Calculated transverse speed of sound, longitudinal speed of sound and lattice parameter c of crystals of the NiAs type

We consider 11 crystals of the NiAs type. Their transverse speed of sound, longitudinal speed of sound and lattice parameter c were calculated at the r2SCAN level with the unnamed code and are listed in the table.

```
crystal,transverse speed of sound (km/s),longitudinal speed of sound (km/s),c (Å)
SrO,3.10,5.52,6.209
MoP,4.59,7.69,6.400
PdPb,1.41,3.24,5.571
MoC,5.09,8.71,5.691
AuPb,1.12,2.62,5.659
NiGe,2.66,5.38,4.884
PdSb,1.95,4.20,5.639
PaN,2.12,4.58,6.043
TiAl,3.77,7.01,9.216
RhPb,1.81,3.78,5.811
AuSi,1.39,3.73,5.468
```

Among these crystals, MoC has the highest longitudinal speed of sound, 8.71 km/s, and AuPb the lowest, 2.62 km/s. A higher longitudinal speed of sound is mostly accompanied by a higher transverse speed of sound in this set, though not in every case. AuSi runs against this trend. Its longitudinal speed of sound is higher than that of PdPb (3.73 km/s against 3.24 km/s), yet its transverse speed of sound is lower (1.39 km/s against 1.41 km/s). A mean longitudinal speed of sound of 3.21 km/s is found for the 3 crystals that contain lead, compared with 5.85 km/s for the rest.